The table gives the mean nearest-neighbour distance, minimum direct gap, surface energy and electron affinity calculated for 11 films with (11-20) faces that contain sulfur. The calculations were performed with VASP 6.6.1 at the PBEsol level.

| crystal | crystal structure | film | mean nearest-neighbour distance (Å) | minimum direct gap (eV) | surface energy (J/m²) | electron affinity (eV) |
|---|---|---|---|---|---|---|
| Zn2SeS(11-20) | P3m1 | 7.8 Å | 2.3032 | 2.43 | 0.38 | 3.58 |
| MgZnS2(11-20) | R3m | 7.8 Å | 2.3048 | 2.83 | 0.54 | 3.41 |
| Mg5SeS4(11-20) | R3m | 8.1 Å | 2.4005 | 3.01 | 0.59 | 3.28 |
| ScAgS2(11-20) | R3m | 5.5 Å | 2.4183 | 1.61 | 0.64 | 4.09 |
| GeS(11-20) | R3m | 7.5 Å | 2.4294 | 0.98 | 0.28 | 4.02 |
| Mg2Cd2HgS5(11-20) | R3m | 8.2 Å | 2.4332 | 1.79 | 0.45 | 4.22 |
| Cd2SeS(11-20) | P3m1 | 4.2 Å | 2.4821 | 2.27 | 0.30 | 3.76 |
| MgCd3Se3S(11-20) | R3m | 4.2 Å | 2.5027 | 2.20 | 0.33 | 3.76 |
| Mg3HgTe3S(11-20) | P3m1 | 8.9 Å | 2.6177 | 1.70 | 0.25 | 3.79 |
| PbS(11-20) | P6_3mc | 4.1 Å | 2.6867 | 1.88 | 0.27 | 3.33 |
| Pb2TeS(11-20) | R-3m | 8.7 Å | 2.8122 | 1.15 | 0.33 | 3.67 |

Crystals with a larger minimum direct gap tend to have a smaller electron affinity. Contrary to this tendency, Mg2Cd2HgS5(11-20) has a larger minimum direct gap than Pb2TeS(11-20) (1.79 eV against 1.15 eV), while its electron affinity is larger (4.22 eV against 3.67 eV).